# Density and longitudinal speed of sound of crystals that contain tantalum

Here we look at 16 crystals that contain tantalum. Their density and longitudinal speed of sound were calculated in the unnamed code with r2SCAN, and the table below shows the results.

<table>
<tr><th>crystal</th><th>structure</th><th>density (g/cm³)</th><th>longitudinal speed of sound (km/s)</th></tr>
<tr><td>Ta2Nb3</td><td>R-3m</td><td>11.8</td><td>4.647</td></tr>
<tr><td>Ta2Mo3</td><td>R-3m</td><td>13.1</td><td>5.421</td></tr>
<tr><td>TaNbC</td><td>P-3m1</td><td>11.3</td><td>6.153</td></tr>
<tr><td>Ta2MoCN2</td><td>Amm2</td><td>12.2</td><td>6.865</td></tr>
<tr><td>Ta4GeC3</td><td>P-43m</td><td>10.7</td><td>4.498</td></tr>
<tr><td>TaNb6</td><td>I4/mmm</td><td>9.7</td><td>4.757</td></tr>
<tr><td>TaPO5</td><td>P4/nmm</td><td>5.8</td><td>6.513</td></tr>
<tr><td>TaSN</td><td>P4/nmm</td><td>9.8</td><td>5.774</td></tr>
<tr><td>Sr3TaGa3Si2O14</td><td>P321</td><td>5.1</td><td>5.824</td></tr>
<tr><td>Ta2O5</td><td>Pmmn</td><td>7.6</td><td>6.296</td></tr>
<tr><td>LiTaNbAgO6</td><td>R3</td><td>6.9</td><td>5.201</td></tr>
<tr><td>MgTa2O6</td><td>Amm2</td><td>5.2</td><td>4.079</td></tr>
<tr><td>TaNb2N3</td><td>R32</td><td>10.4</td><td>7.948</td></tr>
<tr><td>Ta6AlNi</td><td>Pm-3</td><td>14.5</td><td>4.689</td></tr>
<tr><td>Ta2VB6</td><td>R-3m</td><td>10.1</td><td>7.742</td></tr>
<tr><td>BaTaAlPbO6</td><td>F-43m</td><td>8.7</td><td>6.088</td></tr>
</table>

For this set of crystals, the longitudinal speed of sound neither rises nor falls in any recognisable way with the density. The 6 crystals that contain oxygen have a mean density of 6.5 g/cm³, while the others average 11.4 g/cm³. Of all the crystals here, Ta6AlNi has the highest density (14.5 g/cm³), while Sr3TaGa3Si2O14 has the lowest (5.1 g/cm³).